For 13 point defects in crystals that contain tin, the table gives the maximum shift of a host atom, defect formation energy and outward shift of the neighbours obtained from r2SCAN calculations in the unnamed plane-wave code.

| crystal | crystal structure | defect | max. shift of a host atom (Å) | defect formation energy (eV) | mean outward shift of neighbours (Å) |
|---|---|---|---|---|---|
| ZrPtSn2Se4S4 | – | Sn-on-Se antisite (next to 1 Pt and 2 Sn), sheet, cell of 36 atoms | 0.6 | 1.3 | -0.020 |
| Sn4S5 | I4/m | S vacancy (5-fold site), cell of 35 atoms | 0.6 | 0.5 | -0.067 |
| Ca3SnSe4 | Pmmm | Sn-on-Se antisite (site 3 of 3), cell of 32 atoms | 0.1 | 4.2 | 0.085 |
| SiGe2SnO8 | P1 | Si-on-Ge antisite (site 1 of 2), cell of 36 atoms | 0.2 | -3.7 | -0.125 |
| Si5Ge7Sn2 | Imm2 | Ge-on-Sn antisite, cell of 28 atoms | 0.2 | -0.2 | -0.135 |
| Sn2TeS3 | Ima2 | S vacancy (site 2 of 2), cell of 23 atoms | 0.5 | 1.5 | 0.132 |
| HgSnCO | R3m | C vacancy, cell of 63 atoms | 0.2 | 0.3 | -0.032 |
| SiGe5Sn2 | R3m | Si-on-Ge antisite (site 2 of 5), cell of 32 atoms | 0.0 | 0.1 | -0.030 |
| Mg2SnS3 | Immm | S vacancy (site 2 of 2), cell of 29 atoms | 0.5 | 3.4 | -0.078 |
| SnSiO4 | Cmmm | Si-on-Sn antisite, −1% biaxial strain in the (001) plane, cell of 24 atoms | 0.2 | -2.6 | -0.168 |
| TiSn3SeS7 | – | Sn vacancy (next to 5 S and 1 Se), sheet, cell of 35 atoms | 1.2 | 3.5 | -0.028 |
| GeSnO4 | P2/c | Sn vacancy, cell of 23 atoms | 0.2 | 11.7 | 0.025 |
| Si4SnC5 | R3m | Sn-on-Si antisite (site 3 of 4), cell of 30 atoms | 0.2 | 2.4 | 0.205 |

- Crystals with a higher defect formation energy mostly have a larger outward shift of the neighbours as well.
- An exception is the S vacancy in Mg2SnS3 against the Sn-on-Se antisite in ZrPtSn2Se4S4: the S vacancy in Mg2SnS3 has the higher defect formation energy of the two (3.4 eV against 1.3 eV), yet its outward shift of the neighbours of -0.078 Å is smaller than that of the Sn-on-Se antisite in ZrPtSn2Se4S4 (-0.020 Å).
- The outward shift of the neighbours ranges from -0.168 Å for the Si-on-Sn antisite in SnSiO4 to 0.205 Å for the Sn-on-Si antisite in Si4SnC5.

All defects are taken as neutral, with energies referred to atoms exchanged with the pure elements.